# Table of mean nearest-neighbour distance and band gap for crystals of space group I4/mmm that contain magnesium

Calculations with r2SCAN+rVV10, performed in VASP 6.6.1, yield the mean nearest-neighbour distance and band gap of the 6 crystals of space group I4/mmm that contain magnesium listed below.

```
crystal,mean nearest-neighbour distance (Å),band gap (eV)
Lu2MgO4,2.00,3.873
MgSc2O4,1.89,2.884
La2MgO4,2.13,2.815
Mg8Se5S3,2.66,2.632
Mg,3.08,0.000
MgGa2O4,1.80,0.000
```

No systematic dependence of the mean nearest-neighbour distance on the band gap can be discerned among the crystals listed.